Point defects in crystals that contain silicon compared by outward shift of the neighbours and density of states near the Fermi level

VASP calculations at the LDA level gave the outward shift of the neighbours and density of states near the Fermi level of the 14 point defects in crystals that contain silicon listed here.

```
crystal,crystal structure,defect,mean outward shift of neighbours (Å),DOS within 0.4 eV of the Fermi level (states/eV per atom)
Si3Ge2C,P3m1,"Ge-on-Si antisite (next to 3 C and 1 Ge), cell of 24 atoms",0.13,0.134
Co3NiSi8,Cmmm,"Ni-on-Co antisite (site 1 of 2), cell of 24 atoms",0.03,0.216
Pt6SiGe2,P-62m,"Si-on-Pt antisite (11-fold site), cell of 27 atoms",-0.02,0.235
Co2NiSi6,P-3m1,"Ni vacancy, cell of 35 atoms",-0.07,0.254
ZrHf2TiSi8,Pm,"Ti-on-Hf antisite (site 2 of 2), cell of 24 atoms",-0.04,0.265
SiGe2Pb,P3m1,"Pb vacancy (next to 4 Ge), cell of 31 atoms",-0.68,0.287
PdPtSi2,Pmn2_1,"Si-on-Pd antisite, cell of 32 atoms",0.03,0.296
HfTi2WSi8,Pm,"Ti vacancy (site 1 of 2), cell of 23 atoms",-0.09,0.312
Hf3Si3P8,Imm2,"P vacancy (site 2 of 4), cell of 27 atoms",0.12,0.357
Ta5Si3,I4/mcm,"Ta vacancy (4-fold site), cell of 31 atoms",-0.21,0.367
TiPd2PtSi4,Pm,"Pd-on-Ti antisite, cell of 32 atoms",0.01,0.380
TiNiSi2,P4/mmm,"Si-on-Ti antisite, cell of 32 atoms",-0.08,0.495
ZrPtSi2,Pmma,"Pt vacancy, cell of 31 atoms",-0.01,0.508
Ti2NiRuSi2,R-3m,"Si-on-Ni antisite, cell of 24 atoms",0.10,0.546
```

The largest outward shift of the neighbours belongs to the Ge-on-Si antisite in Si3Ge2C, the smallest to the Pb vacancy in SiGe2Pb. No clear trend links outward shift of the neighbours and density of states near the Fermi level across these crystals.